For 13 crystals that contain sulfur, the formation energy and mean nearest-neighbour distance were obtained from PBE+D3(BJ) calculations carried out with VASP, and the results are collected in the following table.

| crystal | formation energy (eV/atom) | mean nearest-neighbour distance (Å) |
|---|---|---|
| Re3TeSe4S (Cm) | -0.163 | 2.473 |
| SbAsTe2S (C2/m) | -0.102 | 2.687 |
| ZrMoS4 (Pmma) | -1.127 | 2.444 |
| TaPt3Se2S6 (P2/m) | -0.538 | 2.430 |
| Sn2SeS3 (P2/m) | -0.483 | 2.609 |
| TiSnSe3S (Cm) | -0.728 | 2.546 |
| Ta3WS8 (Imm2) | -1.102 | 2.444 |
| Re2SeS3 (Pm) | -0.403 | 2.410 |
| TaNb3S8 (R3m) | -1.167 | 2.457 |
| Hf3PtSe5S3 (P3m1) | -1.224 | 2.563 |
| ZrHf3S8 (P2/m) | -1.688 | 2.536 |
| TiPdMoS6 (Cm) | -0.804 | 2.377 |
| ZrTaS4 (P2/m) | -1.383 | 2.483 |

The formation energy ranges from -1.688 eV/atom for ZrHf3S8 to -0.102 eV/atom for SbAsTe2S. Within this set, the mean nearest-neighbour distance does not follow the formation energy in any recognizable way.